Here we turn to 11 crystals of space group P3m1 that contain platinum. Their density and volume per atom, as listed in the table, come from calculations with PBE performed in VASP. As for the mean atomic mass, it follows from the formula alone and is not a product of the calculations.

```
crystal    mean atomic mass (u)  density (g/cm³)  volume per atom (Å³)
Ga2PtS4                    66.1              4.5                  24.3
In2PtSe5                  102.4              6.3                  26.9
PtICl                     119.1              6.6                  30.1
Nb2PtSe5                   97.0              6.7                  24.1
PtSiGe3                    88.2              6.7                  21.8
BaPtPbSe3                 129.4              7.8                  27.5
PdPtSe2                   114.9              8.5                  22.4
PtSO                       81.0              8.6                  15.6
ScTl2PtN3                  98.7             10.4                  15.8
Fe5Pt                      79.1             10.8                  12.1
Pd3PtB2                    89.3             11.8                  12.6
```

Within this set, PtICl shows the largest volume per atom and Fe5Pt the smallest. A larger volume per atom generally goes along with a lower density in this table. A comparison of PtICl with Ga2PtS4 runs the other way. With 30.1 Å³ against 24.3 Å³, the volume per atom of PtICl is larger, while its density, 6.6 g/cm³ against 4.5 g/cm³, is higher. In PtICl the atoms are heavier on average than in Ga2PtS4, at 119.1 u compared with 66.1 u. That alone explains why PtICl is the denser crystal, even with its larger volume per atom, since density is mean atomic mass divided by volume per atom. Averaged over the 4 crystals that contain selenium, the volume per atom is 25.2 Å³, whereas the others average 18.9 Å³. With PBE, volumes usually come out a little too large, and densities a little too low as a result.